Point defects in crystals that contain niobium and their calculated distance to the site's neighbours, change in volume per atom and density of states near the Fermi level

The table lists the distance to the site's neighbours, change in volume per atom and density of states near the Fermi level of 16 point defects in crystals that contain niobium, calculated with r2SCAN in the unnamed code.

```
crystal	crystal structure	defect	mean distance to neighbours (Å)	change in volume (%)	DOS within 0.4 eV of the Fermi level (states/eV per atom)
Nb3Sn	Pm-3n	Ge-doped, cell of 32 atoms	2.8760	-1.06	1.073
Nb3Pt	Pm-3n	Ni-doped, cell of 32 atoms	2.8435	-0.65	1.049
TaNbAl6	Cmmm	Hf-doped, −0.75% biaxial strain in the (010) plane, cell of 32 atoms	2.8261	0.53	0.174
NbRu3	Cu3Au type	16.7% Co	2.7119	-2.79	1.062
HfNbCN	R3m	Cl-doped, cell of 28 atoms	2.5498	3.60	0.364
NbC	rock salt	P-doped, cell of 54 atoms	2.4237	1.68	0.366
TaNb5N6	Cm	Sn-doped, cell of 36 atoms	2.3696	1.54	0.229
Ta2Nb3C5	R-3m	Bi-doped, cell of 40 atoms	2.3566	2.34	0.304
NbN	WC type	5.56% Zn	2.3057	-0.28	0.216
TiTaNb2C4	P2/m	Sc-doped, cell of 32 atoms	2.2540	0.48	0.308
NbW2Mo2C5	P3m1	Ti-doped, cell of 40 atoms	2.2223	0.10	0.366
Ti2NbN3	I4/mmm	W-doped, cell of 30 atoms	2.1456	-0.55	0.430
Nb2InC	P6_3/mmc	W-doped, cell of 32 atoms	2.1345	-0.68	0.430
Ti3NbAl2N2	P3m1	Mn-doped, cell of 32 atoms	2.1318	-0.32	0.415
Nb2GaC	P6_3/mmc	Ti-doped, cell of 32 atoms	2.1317	-0.44	0.384
Sr2TiNbO6	P4/mmm	Sn-doped, cell of 40 atoms	2.0304	1.59	0.230
```

Among the entries, the largest change in volume per atom belongs to Cl-doped HfNbCN, at 3.60 %, and the smallest to NbRu3 with 16.7% Co, at -2.79 %. In most cases, the change in volume per atom is smaller where the density of states near the Fermi level is higher. P-doped NbC and NbN with 5.56% Zn depart from this tendency. P-doped NbC has the higher density of states near the Fermi level (0.366 states/eV per atom against 0.216 states/eV per atom), yet its change in volume per atom (1.68 %) is larger than that of NbN with 5.56% Zn (-0.28 %). Cl-doped HfNbCN and Ti-doped NbW2Mo2C5 have nearly the same density of states near the Fermi level (0.364 states/eV per atom and 0.366 states/eV per atom), but their change in volume per atom differs clearly: 3.60 % against 0.10 %.